# Crystals of space group Pm that contain sulfur: mean nearest-neighbour distance and lattice parameter b

This entry recorded the mean nearest-neighbour distance and lattice parameter b of 14 crystals of space group Pm that contain sulfur. All values were calculated at the PBE+D3(BJ) level with VASP 6.6.1.

```
crystal	mean nearest-neighbour distance (Å)	b (Å)
WMoSeS3	2.422	3.183
Mo2SeS3	2.417	3.185
ReMoTe2S2	2.491	3.242
TiMoSe2S2	2.448	3.259
Ta2W2Se3S5	2.455	3.278
WMoTeSe2S	2.520	3.300
Ti2WMoTe3Se4S	2.541	3.308
GaAsSe2S2	2.463	3.461
ZrTaTeS3	2.542	3.519
TaPt3Se6S2	2.458	3.612
Zr4SeS7	2.564	3.651
NbBiSe2S2	2.525	3.676
Hf4Te3S5	2.611	3.703
Zr4Se7S	2.651	3.725
```

A larger mean nearest-neighbour distance mostly went together with a larger lattice parameter b. Compared with TaPt3Se6S2, WMoTeSe2S had a larger mean nearest-neighbour distance, 2.520 Å against 2.458 Å, but a smaller lattice parameter b, 3.300 Å against 3.612 Å, contrary to the tendency.